### On the band gap and volume per atom of crystals of three elements

Calculations with VASP 6.6.1 at the PBEsol level furnish the band gap and volume per atom of the 6 crystals of three elements collected in the following table. The mean atomic mass is not a result of the calculations but follows directly from the chemical formula.

```
crystal   structure  mean atomic mass (u)  band gap (eV)  volume per atom (Å³)
Y2MgO4       I4/mmm                    38           3.05                  11.8
Mg5PbS6        P3m1                    43           1.46                  24.1
Ge3SnS4          Cm                    58           0.23                  20.4
HfTi3Si8       Pmm2                    46           0.00                  14.4
FeCoNi2        Pmmm                    58           0.00                  10.6
TaRhIr2      P4/mmm                   167           0.00                  14.5
```

In most cases, the crystal with the higher mean atomic mass of a given pair is the one with the smaller band gap. The tendency does not hold for Ge3SnS4 and HfTi3Si8. Although the mean atomic mass of Ge3SnS4 is higher (58 u as against 46 u), its band gap of 0.23 eV is larger than the 0.00 eV of HfTi3Si8.